Here we collect calculated values of the maximum atomic spin moment, maximum shift of a host atom and defect formation energy for 8 point defects in crystals that contain zirconium. Every value comes from PBEsol calculations run in VASP.

| crystal | crystal structure | defect | max. spin moment of an atom (μB) | max. shift of a host atom (Å) | defect formation energy (eV) |
|---|---|---|---|---|---|
| ZrMnO3 | R3c | He interstitial, cell of 41 atoms | 4.282 | 0.15 | 1.046 |
| ZrFe2 | cubic Laves | Zr-on-Fe antisite, cell of 24 atoms | 1.581 | 0.10 | 2.327 |
| Ba2ZrSnO6 | Fm-3m | Zr-on-Ba antisite, cell of 40 atoms | 0.837 | 0.52 | 4.205 |
| ZrTi3O8 | Cm | Ti vacancy (site 3 of 3), cell of 35 atoms | 0.551 | 0.59 | 15.731 |
| Zr3HfO8 | P-42m | Zr vacancy (site 1 of 2), cell of 23 atoms | 0.555 | 0.28 | 16.503 |
| ZrO2 | P4_2/nmc | Zr vacancy, cell of 23 atoms | 0.558 | 0.27 | 16.528 |
| ZrHf3O8 | P-42m | Hf vacancy (site 2 of 2), cell of 23 atoms | 0.550 | 0.26 | 16.719 |
| ZrHfO4 | P-4m2 | Hf vacancy, cell of 23 atoms | 0.554 | 0.26 | 16.764 |

For the maximum atomic spin moment, the extremes are the He interstitial in ZrMnO3 (4.282 μB) and the Hf vacancy in ZrHf3O8 (0.550 μB), the former being the largest and the latter the smallest. As a general trend, a crystal with a higher defect formation energy tends to have a smaller maximum atomic spin moment. Compare the Zr vacancy in ZrO2 with the Ti vacancy in ZrTi3O8. The defect formation energy is 16.528 eV for the Zr vacancy in ZrO2 and 15.731 eV for the Ti vacancy in ZrTi3O8, so the Zr vacancy in ZrO2 has the higher defect formation energy, but its maximum atomic spin moment is larger: 0.558 μB against 0.551 μB.

Here the defects carry no charge, and the energies assume that atoms are exchanged with the pure elements.